# Computed density, formation energy and volume per atom of crystals that contain tin

The table lists the density, formation energy and volume per atom of 7 crystals that contain tin, calculated with PBEsol in Quantum ESPRESSO. The mean atomic mass is not a calculated result but follows directly from the chemical formula.

| crystal | structure | density (g/cm³) | mean atomic mass (u) | formation energy (eV/atom) | volume per atom (Å³) |
|---|---|---|---|---|---|
| SrCa6Sn | P4/mmm | 2.549 | 55.85 | -0.186 | 36.383 |
| Ge5Sn2Pb3 | I-4m2 | 6.661 | 122.22 | 0.190 | 30.467 |
| SnPb2SeS2 | Imm2 | 7.241 | 112.70 | -0.514 | 25.846 |
| Ge3Sn4C | P-43m | 5.866 | 88.09 | 0.355 | 24.935 |
| CuPtSn2 | Pnnm | 10.782 | 124.01 | -0.360 | 19.099 |
| Ag2Au6Sn | Imm2 | 16.014 | 168.47 | -0.050 | 17.470 |
| Ta2Sn2O7 | Fd-3m | 7.919 | 64.66 | -2.283 | 13.559 |

Where the density is higher, the volume per atom is usually smaller. Compared with Ge3Sn4C, Ge5Sn2Pb3 has a higher density (6.661 g/cm³ against 5.866 g/cm³) but a larger volume per atom (30.467 Å³ against 24.935 Å³), contrary to the trend.

The mean atomic mass of Ge5Sn2Pb3, 122.22 u, exceeds that of Ge3Sn4C, 88.09 u. This accounts for the higher density of Ge5Sn2Pb3, even though its volume per atom is larger. Of the crystals in the table, Ag2Au6Sn has the highest density (16.014 g/cm³) and SrCa6Sn the lowest density (2.549 g/cm³).